# Crystals of space group C2/m compared by effective electron mass, formation energy and mean nearest-neighbour distance

I calculated the effective electron mass, formation energy and mean nearest-neighbour distance for 8 crystals of space group C2/m with r2SCAN, using GPAW 26.7.0, and put the results in the table below.

| crystal | electron mass (mₑ) | formation energy (eV/atom) | mean nearest-neighbour distance (Å) |
|---|---|---|---|
| Si6GeSnO16 | 0.446 | -2.4979 | 1.7912 |
| LiAsSe2 | 0.417 | -0.6214 | 2.4860 |
| Cs8TeSeS2 | 0.348 | -1.2443 | 3.5759 |
| HfTiPt2S8 | 0.442 | -0.9832 | 2.4259 |
| SiGePb2O8 | 0.153 | -1.4958 | 1.8774 |
| Ti4Pb2O9F2 | 1.792 | -2.9508 | 1.9863 |
| Sc2Al2InN5 | 0.499 | -1.3035 | 2.1158 |
| Sc3In2N5 | 0.575 | -1.2436 | 2.2414 |

Broadly, the crystals with a higher formation energy are the ones with a larger mean nearest-neighbour distance, though there are exceptions. One exception is HfTiPt2S8 compared with Cs8TeSeS2: the formation energy of HfTiPt2S8 is higher (-0.9832 eV/atom against -1.2443 eV/atom), but its mean nearest-neighbour distance is smaller, at 2.4259 Å against 3.5759 Å.

The mean nearest-neighbour distance ranges from 1.7912 Å for Si6GeSnO16 up to 3.5759 Å for Cs8TeSeS2. Cs8TeSeS2 and Sc3In2N5 are practically tied on formation energy (-1.2443 eV/atom vs. -1.2436 eV/atom), while the mean nearest-neighbour distance differs clearly (3.5759 Å vs. 2.2414 Å).

Bear in mind that some of these crystals exist only on paper, and calculations like these don't show which ones can be made.